Calculated Debye temperature and density of crystals that contain nitrogen

We report the Debye temperature and density of 13 crystals that contain nitrogen. Every value results from a calculation with PET-OMat-S in UPET.

| crystal | elastic Debye temperature (K) | density (g/cm³) |
|---|---|---|
| RuWN2 (Cc) | 393.89 | 12.25 |
| HfNb6N7 (R-3m) | 488.79 | 8.86 |
| Lu5Y2GaN8 (P4/mmm) | 497.45 | 9.53 |
| ZrHf2VN4 (Cmmm) | 528.10 | 10.32 |
| W7MoN8 (Imm2) | 557.07 | 15.11 |
| Hf3V5N8 (Pmm2) | 594.21 | 9.57 |
| TaVCN (Pmn2_1) | 652.41 | 10.57 |
| VCr3N4 (Pmmm) | 679.08 | 6.23 |
| Zr2Ti3N5 (C2/m) | 701.21 | 6.13 |
| Sc3AlInN5 (C2/c) | 726.84 | 5.13 |
| ZrTi3CrN5 (Cm) | 745.12 | 5.90 |
| NbMo3N4 (P-6m2) | 747.34 | 8.80 |
| Sc5GaN6 (C2/m) | 765.80 | 4.64 |

The table spans density values between 4.64 g/cm³, for Sc5GaN6, and 15.11 g/cm³, for W7MoN8. A higher Debye temperature mostly goes with a lower density in this set.

One exception is TaVCN: its Debye temperature is higher than that of HfNb6N7 (652.41 K against 488.79 K), yet its density is higher (10.57 g/cm³ against 8.86 g/cm³). The trend also fails for W7MoN8 relative to Lu5Y2GaN8. For W7MoN8 we obtain a Debye temperature of 557.07 K and a density of 15.11 g/cm³, and for Lu5Y2GaN8 the values are 497.45 K and 9.53 g/cm³. Thus W7MoN8 has the higher Debye temperature but the higher density.

Whether all of these crystals can be prepared remains open from such calculations, since some exist only on paper.